The table lists change in volume per atom, substitution energy and density of states near the Fermi level for 9 antimony-doped crystals. All values were calculated with r2SCAN in the unnamed code.

```
crystal,crystal structure,defect,change in volume (%),substitution energy (eV),DOS within 0.4 eV of the Fermi level (states/eV per atom)
WMoSi2Ge2,Cmmm,"Sb-doped, cell of 36 atoms",1.5,1.60,0.160
FeGe2,I4/mcm,"Sb-doped, cell of 24 atoms",2.6,0.45,0.413
Zr5Ge3,P6_3/mcm,"Sb-doped, cell of 32 atoms",1.2,0.35,0.518
Nb4As3P,Cm,"Sb-doped, cell of 48 atoms",1.3,2.31,0.248
TaGe2,P6_222,"Sb-doped, cell of 27 atoms",1.8,0.99,0.301
NbCr2,cubic Laves,"Sb-doped, cell of 24 atoms",2.6,-0.32,0.924
Ta2SiGe,Imm2,"Sb-doped, cell of 32 atoms",1.9,1.40,0.392
Hf3Si2,P4/mbm,"Sb-doped, cell of 30 atoms",1.8,1.08,0.595
FeGe,P2_13,"Sb-doped, cell of 32 atoms",1.7,1.00,0.629
```

Substitution energy and density of states near the Fermi level tend to move in opposite directions. Where the substitution energy is higher, the density of states near the Fermi level is mostly lower. Sb-doped Hf3Si2 goes against this. Its substitution energy is higher than that of Sb-doped FeGe2, 1.08 eV against 0.45 eV. Yet its density of states near the Fermi level is higher: 0.595 states/eV per atom against 0.413 states/eV per atom. Compare the two ends. Sb-doped Nb4As3P shows the highest substitution energy, 2.31 eV. Sb-doped NbCr2 shows the lowest substitution energy, -0.32 eV. Two points about the defects. They are neutral, and their energies assume atoms are exchanged with the pure elements.